For 19 films with (100) faces, we calculated density of states near the Fermi level and work function with PBE in VASP. The results are in the table.

```
crystal          crystal structure                     film  DOS within 0.2 eV of the Fermi level (states/eV per atom)  work function (eV)
CaN2(100)                   I4/mmm                    7.2 Å                                                       0.48                2.51
MgAgSb(100)                 P4/nmm                    8.9 Å                                                       0.18                3.74
Zr2TiNbSi4(100)                  –   8 Å, Nb at the surface                                                       0.66                3.87
LaCu2Ge2(100)               I4/mmm                    8.5 Å                                                       0.53                3.91
TiGe2(100)                    Fddd                    6.3 Å                                                       0.91                4.03
FeCo(100)                        –   8 Å, Fe at the surface                                                       1.08                4.05
ZrHf2NbSi4(100)                  –  11 Å, Nb at the surface                                                       0.49                4.05
Hf3Ti2N5(100)                 C2/m                   18.2 Å                                                       0.45                4.11
TaVN2(100)                    Imm2                    5.8 Å                                                       0.77                4.22
TiPt(100)                        –   9 Å, Pt at the surface                                                       1.24                4.32
NiSb2(100)                    Pnnm                    5.2 Å                                                       0.75                4.53
Co2IrRuSi4(100)                  –   9 Å, Ir at the surface                                                       0.68                4.68
AlCoNi3Pt(100)                   –  13 Å, Al at the surface                                                       1.15                4.72
TiNbO4(100)                      –   10 Å, O at the surface                                                       0.45                4.74
WSiGe(100)                    I4mm                    4.9 Å                                                       0.48                4.78
NiPdB(100)                  Pmn2_1                    7.7 Å                                                       0.52                4.97
WP(100)                       Pnma                    5.8 Å                                                       0.56                5.02
NbReSi4(100)                  C2/m                   11.9 Å                                                       0.48                5.06
MgCu2SnSe4(100)               C2/m                    6.3 Å                                                       0.45                5.45
```

In this set, the work function does not follow the density of states near the Fermi level in any clear way. The mean density of states near the Fermi level is 0.97 states/eV per atom for the 3 crystals that contain cobalt and 0.59 states/eV per atom for the rest.